## Table of gap between filled and empty levels, change in volume per atom and distance to the site's neighbours for gold-doped crystals that contain oxygen

The table lists the gap between filled and empty levels, change in volume per atom and distance to the site's neighbours of 11 gold-doped crystals that contain oxygen, calculated with r2SCAN in the unnamed code.

| crystal | crystal structure | defect | gap between filled and empty levels (eV) | change in volume (%) | mean distance to neighbours (Å) |
|---|---|---|---|---|---|
| Bi2SeO2 | I4/mmm | Au-doped, cell of 25 atoms | 0.90 | 6.3 | 2.548 |
| GeO2 | P4_2/mnm | Au-doped, cell of 24 atoms | 0.00 | 4.8 | 2.023 |
| Na2NiO2 | Immm | Au-doped, cell of 35 atoms | 0.90 | 3.1 | 2.154 |
| MnNiHO3 | Cmc2_1 | Au-doped, cell of 24 atoms | 1.36 | 2.9 | 2.154 |
| TiO2 | I4_1/amd | Au-doped, cell of 30 atoms | 0.71 | 2.3 | 2.047 |
| Mg2ZnO3 | P2/m | Au-doped, cell of 48 atoms | 0.50 | 2.0 | 2.281 |
| ZrO2 | P4_2/nmc | Au-doped, cell of 48 atoms | 0.85 | 1.7 | 2.005 |
| MgRh2O4 | spinel | Au-doped, cell of 56 atoms | 0.00 | 1.3 | 2.197 |
| In2O3 | R-3c | Au-doped, cell of 30 atoms | 0.57 | 0.4 | 2.227 |
| AlAgO2 | P6_3/mmc | Au-doped, cell of 32 atoms | 1.56 | 0.2 | 2.070 |
| GaAgO2 | R-3m | Au-doped, cell of 28 atoms | 1.06 | 0.1 | 2.043 |

No crystal here exceeds Au-doped Bi2SeO2 in distance to the site's neighbours, and none falls below Au-doped ZrO2. The change in volume per atom does not follow the distance to the site's neighbours in any recognisable way within this table. Similar distances to the site's neighbours, 2.023 Å and 2.043 Å, go with clearly different changes in volume per atom in Au-doped GeO2 and Au-doped GaAgO2: 4.8 % and 0.1 %.